Calculated with SevenNet-0 in SevenNet 0.13.0: maximum shift of a host atom, defect formation energy and outward shift of the neighbours for 9 point defects in crystals that contain copper.

```
crystal   crystal structure                                                                             defect  max. shift of a host atom (Å)  defect formation energy (eV)  mean outward shift of neighbours (Å)
NiCu2                  Immm                                                       Cu vacancy, cell of 26 atoms                           0.15                           1.0                                 -0.03
Li5CuCl6               P3m1                                         Li vacancy (site 3 of 5), cell of 35 atoms                           0.92                           2.9                                  0.16
BaYCu2O5             P4/mmm                                          O vacancy (site 2 of 2), cell of 35 atoms                           0.20                           0.9                                  0.20
Cu3Pd                P4/mmm  Cu vacancy (site 1 of 2), −2% biaxial strain in the (001) plane, cell of 31 atoms                           0.05                           0.7                                 -0.03
ZnNiCu2              P4/mmm                                                Zn-on-Ni antisite, cell of 32 atoms                           0.06                           0.1                                  0.04
LaCuO2                 R-3m                                                        O vacancy, cell of 31 atoms                           0.17                           4.8                                 -0.17
CuPd2Sn              P4/mmm                                                Sn-on-Pd antisite, cell of 32 atoms                           0.22                           1.1                                  0.05
NaCuAs             P6_3/mmc                                                       Cu vacancy, cell of 23 atoms                           0.08                           1.0                                 -0.08
Al6CuPt              P4/mmm                                                       Cu vacancy, cell of 31 atoms                           0.09                           0.4                                 -0.04
```

Defect formation energy tends to be higher where maximum shift of a host atom is larger. One exception: the maximum shift of a host atom of the Sn-on-Pd antisite in CuPd2Sn is larger than that of the O vacancy in LaCuO2, 0.22 Å against 0.17 Å, yet its defect formation energy, 1.1 eV, is lower than 4.8 eV. The Li vacancy in Li5CuCl6 has the largest maximum shift of a host atom at 0.92 Å. The Cu vacancy in Cu3Pd has the smallest maximum shift of a host atom at 0.05 Å.

All defects are neutral, with energies referred to atoms exchanged with the pure elements.